# Crystals that contain oxygen: densities of states near the Fermi level

The densities of states near the Fermi level given here for 9 crystals that contain oxygen are computed values. They come from SCAN calculations carried out with GPAW. The atomic positions and cell shapes were taken from a prior PBEsol relaxation. The mean atomic mass is not a calculated result. It follows directly from the chemical formula.

```
crystal           structure  mean atomic mass (u)  DOS within 0.2 eV of the Fermi level (states/eV per atom)
CoPdO2                 R-3m                  49.3                                                      0.113
KLaZrNbO6             F-43m                  45.8                                                      0.249
GaCuSO                 P3m1                  45.3                                                      0.273
KBiO3      cubic perovskite                  59.2                                                      0.310
FeO               NiAs type                  35.9                                                      0.396
TiVO4                  Cmmm                  27.1                                                      0.445
TiNbO4                I-4m2                  34.1                                                      0.453
RuO2                 rutile                  44.4                                                      0.472
Ba2RuO4              I4/mmm                  62.8                                                      0.558
```

No clear trend links the density of states near the Fermi level to the mean atomic mass here. The density of states near the Fermi level of Ba2RuO4 is the highest in this set, at 0.558 states/eV per atom. At the other end, CoPdO2 has a density of states near the Fermi level of 0.113 states/eV per atom.